In this example we consider 12 films with (11-20) faces. For each of them the electron affinity and minimum direct gap were calculated at the PBE0@PBE level using GPAW 26.7.0, and the results are collected in the following table. It should be mentioned that the crystal structures were taken from an earlier relaxation with PBEsol.

| crystal | crystal structure | film | electron affinity (eV) | minimum direct gap (eV) |
|---|---|---|---|---|
| BaCaF4(11-20) | R-3m | 6.2 Å | 0.5 | 7.945 |
| Al3GaO6(11-20) | R-3 | 9.7 Å | 3.4 | 5.694 |
| CsK3Tl2Br6(11-20) | – | 7 Å, Tl at the surface | 1.7 | 5.120 |
| CdZnS2(11-20) | P3m1 | 3.9 Å | 2.9 | 4.487 |
| Zn2SeS(11-20) | R3m | 7.8 Å | 3.0 | 3.978 |
| LiGaS2(11-20) | – | 8 Å, S at the surface | 3.2 | 3.962 |
| Al2GaP3(11-20) | P3m1 | 7.7 Å | 3.8 | 2.904 |
| MgGeSe3(11-20) | R3c | 6.6 Å | 4.0 | 2.894 |
| Si(11-20) | P6_3/mmc | 11.5 Å, H-capped | 2.9 | 2.660 |
| AlGaSbP(11-20) | R3m | 8.2 Å | 3.6 | 2.388 |
| Ga2AsP(11-20) | R3m | 5.9 Å | 4.4 | 1.845 |
| Al2GaAs3(11-20) | P3m1 | 6.0 Å | 4.5 | 1.787 |

Among these crystals, the electron affinity is largest for Al2GaAs3(11-20) and smallest for BaCaF4(11-20), with values of 4.5 eV and 0.5 eV respectively. Broadly speaking, the minimum direct gap decreases as the electron affinity increases in this set, so that a larger electron affinity generally means a smaller minimum direct gap. Not every crystal fits this picture. For Al3GaO6(11-20) the electron affinity is 3.4 eV, which is larger than the 2.9 eV of Si(11-20), but for Si(11-20) the minimum direct gap is 2.660 eV, and that of Al3GaO6(11-20), 5.694 eV, is larger.